Shown below are 11 point defects in crystals that contain niobium with their maximum shift of a host atom and defect formation energy. All values were calculated with MACE-MPA-0 using MACE 0.3.16.

| crystal | crystal structure | defect | max. shift of a host atom (Å) | defect formation energy (eV) |
|---|---|---|---|---|
| Ba2LaNbO6 | C2/m | O vacancy (3-fold site), cell of 29 atoms | 0.2 | 5.3 |
| NbO2 | I4_1/a | O vacancy (site 1 of 2), cell of 23 atoms | 0.1 | 5.2 |
| BaNb2PbO6 | P4/mmm | Nb interstitial, cell of 31 atoms | 0.9 | 3.4 |
| TaNb3N4 | C2 | Ta vacancy, cell of 31 atoms | 0.1 | 2.3 |
| TaNb5C2N4 | Cm | Nb vacancy (site 5 of 5), cell of 23 atoms | 0.1 | 2.2 |
| TaNbN2 | P-3m1 | Nb vacancy, cell of 35 atoms | 0.2 | 1.5 |
| NbN | WC type | N vacancy, cell of 53 atoms | 0.0 | 1.2 |
| NaLiNb2O6 | R3 | Nb-on-Na antisite, cell of 40 atoms | 0.3 | 0.9 |
| NbRuO4 | Cmmm | Ru vacancy, cell of 23 atoms | 0.3 | 0.7 |
| HfNbN2 | P-6m2 | O interstitial, cell of 37 atoms | 0.2 | 0.0 |
| Nb2MoN3 | P-6m2 | Nb-on-Mo antisite, cell of 24 atoms | 0.0 | −1.2 |

The highest defect formation energy in the table belongs to the O vacancy in Ba2LaNbO6 (5.3 eV), the lowest to the Nb-on-Mo antisite in Nb2MoN3 (−1.2 eV). Knowing the defect formation energy of a crystal in this table says little about its maximum shift of a host atom. On average, the defect formation energy is 3.1 eV for the 5 crystals that contain oxygen and 1.0 eV for the rest. Each defect is neutral, and its energy is given for exchange of atoms with the pure elements.